Computed surface energy and net spin moment per atom across films that contain manganese

Here we present surface energy and net spin moment per atom for 10 films that contain manganese, all calculated with LDA in SIESTA.

```
crystal        crystal structure    film  surface energy (J/m²)  net moment per atom (μB)
CaMnO3(100)                 Pnma   7.9 Å                   1.58                      0.60
MnNi2Sb(110)             Heusler   8.3 Å                   1.45                      0.98
MnZnS2(110)               P4/mmm   9.8 Å                   0.64                      1.04
MnPdGe(10-10)              P-62m  16.0 Å                   1.86                      1.11
MnGa(110)                 P4/mmm  11.3 Å                   1.98                      1.18
MnNiSb(110)         half-Heusler   8.2 Å                   1.73                      1.32
MnPtSb(110)         half-Heusler  11.0 Å                   1.44                      1.34
MnCoNi2(110)                Pmmm   5.9 Å                   2.98                      1.40
MnFe(110)              CsCl type   5.9 Å                   3.62                      1.44
MnAu2(001)                I4/mmm   4.3 Å                   2.01                      1.44
```

- At the two ends of the surface energy range sit MnFe(110), with 3.62 J/m², and MnZnS2(110), with 0.64 J/m².
- As a general tendency, the surface energy is higher in crystals whose net spin moment per atom is larger.
- MnPtSb(110) and MnPdGe(10-10) go against this trend: MnPtSb(110) has the larger net spin moment per atom of the two (1.34 μB against 1.11 μB), yet its surface energy is lower (1.44 J/m² against 1.86 J/m²).